Given below: maximum shift of a host atom and outward shift of the neighbours of 7 point defects in crystals that contain zinc. All values were calculated with Stillinger-Weber, using LAMMPS 22 Jul 2025.

| crystal | crystal structure | defect | max. shift of a host atom (Å) | mean outward shift of neighbours (Å) |
|---|---|---|---|---|
| Zn3CdS4 | P3m1 | Zn vacancy (site 1 of 3), cell of 31 atoms | 0.341 | -0.3 |
| ZnS | R3m | Zn vacancy (site 5 of 5), cell of 39 atoms | 0.344 | -0.3 |
| ZnHgS2 | R3m | Hg vacancy, cell of 27 atoms | 0.469 | -0.3 |
| Zn4CdTe4Se | R3m | Zn vacancy (site 1 of 4), cell of 29 atoms | 0.380 | -0.3 |
| ZnCd2TeSeS | Pmm2 | Zn vacancy (next to 2 S and 2 Te), cell of 23 atoms | 0.301 | -0.1 |
| Zn2SeS | P3m1 | Zn vacancy (next to 3 S and 1 Se), +1% biaxial strain in the (0001) plane, cell of 35 atoms | 0.154 | 0.1 |
| CdZnS2 | P-4m2 | Cd-on-Zn antisite, cell of 32 atoms | 0.125 | 0.1 |

In most cases, the crystal with the larger maximum shift of a host atom has the smaller outward shift of the neighbours. Maximum shift of a host atom: maximum 0.469 Å (the Hg vacancy in ZnHgS2), minimum 0.125 Å (the Cd-on-Zn antisite in CdZnS2).